This entry records substitution energy and density of states near the Fermi level for 13 arsenic-doped crystals that contain sulfur. None of the values are measured: each comes from a rev-vdW-DF2 calculation in VASP 6.6.1.

| crystal | crystal structure | defect | substitution energy (eV) | DOS within 0.4 eV of the Fermi level (states/eV per atom) |
|---|---|---|---|---|
| SnPbSeS | P3m1 | As-doped, cell of 36 atoms | 1.081 | 0.1 |
| ZrPtSe2S2 | P3m1 | As-doped, cell of 24 atoms | 2.169 | 0.2 |
| Pt5Se7S3 | P3m1 | As-doped, cell of 45 atoms | 0.139 | 0.3 |
| Pt3Se5S | Cm | As-doped, cell of 27 atoms | 0.106 | 0.3 |
| NbWMo2S8 | Pmm2 | As-doped, cell of 24 atoms | 2.308 | 0.3 |
| TiMoS4 | R3m | As-doped, cell of 24 atoms | 2.226 | 0.3 |
| TaWS4 | P-6m2 | As-doped, cell of 24 atoms | 2.400 | 0.4 |
| TiMoSe2S2 | P3m1 | As-doped, cell of 24 atoms | 1.574 | 0.4 |
| HfReSe2S2 | P-6m2 | As-doped, +2.4% biaxial strain in the (0001) plane, cell of 24 atoms | 1.952 | 0.5 |
| TaMoSe3S | P3m1 | As-doped, cell of 24 atoms | 1.719 | 0.5 |
| NbWTe3S | P3m1 | As-doped, cell of 24 atoms | 0.513 | 0.5 |
| TaWSeS3 | P3m1 | As-doped, cell of 24 atoms | 1.589 | 0.6 |
| NbVSe2S2 | P3m1 | As-doped, cell of 24 atoms | 1.093 | 0.6 |

Substitution energy runs from 0.106 eV for As-doped Pt3Se5S up to 2.400 eV for As-doped TaWS4. As far as this table goes, knowing the density of states near the Fermi level of a crystal tells one little about its substitution energy. Taking only the 3 crystals that contain platinum gives a mean substitution energy of 0.805 eV. The rest of the table gives 1.645 eV.

Defect energies are given for neutral defects, with atoms exchanged with the pure elements.